## Crystals of space group P-6m2: basal-plane product of resistivity and mean free path, Debye temperature and c-axis Drude plasma energy

Below are the basal-plane product of resistivity and mean free path, Debye temperature and c-axis Drude plasma energy of 14 crystals of space group P-6m2. All values were calculated with PBEsol in the unnamed plane-wave code.

| crystal | basal-plane product of resistivity and mean free path (×10⁻¹⁶ Ω m²) | elastic Debye temperature (K) | c-axis Drude plasma energy (eV) |
|---|---|---|---|
| TaW2N3 | 7.191 | 531.25 | 5.391 |
| NiAg3 | 7.785 | 280.20 | 5.404 |
| AlWC2 | 14.461 | 509.66 | 7.022 |
| TiAl2Ag | 13.230 | 453.06 | 2.058 |
| ZrTaN2 | 18.647 | 584.07 | 5.824 |
| TiTaN2 | 16.606 | 631.14 | 5.981 |
| TiTaAg2 | 10.546 | 266.06 | 4.117 |
| BaAlSi | 16.214 | 344.59 | 2.365 |
| TaRuGe | 13.762 | 363.80 | 6.902 |
| Ta2P3 | 19.372 | 399.06 | 2.944 |
| Nb2MoCN2 | 14.058 | 735.32 | 1.302 |
| NiRu5 | 4.956 | 537.92 | 5.983 |
| BaAlGe | 16.624 | 300.34 | 2.470 |
| HfAlC2 | 20.439 | 415.95 | 7.594 |

- The Debye temperature of Nb2MoCN2, 735.32 K, is the highest value in the table, and that of TiTaAg2, 266.06 K, is the lowest.
- No clear connection between the c-axis Drude plasma energy and the Debye temperature can be seen in this table.
- A similar c-axis Drude plasma energy does not mean a similar Debye temperature here: TaW2N3 and NiAg3 have 5.391 eV and 5.404 eV, but 531.25 K and 280.20 K.
- For the 4 crystals that contain nitrogen, the mean Debye temperature comes to 620.45 K. The remaining crystals have a mean of 387.06 K.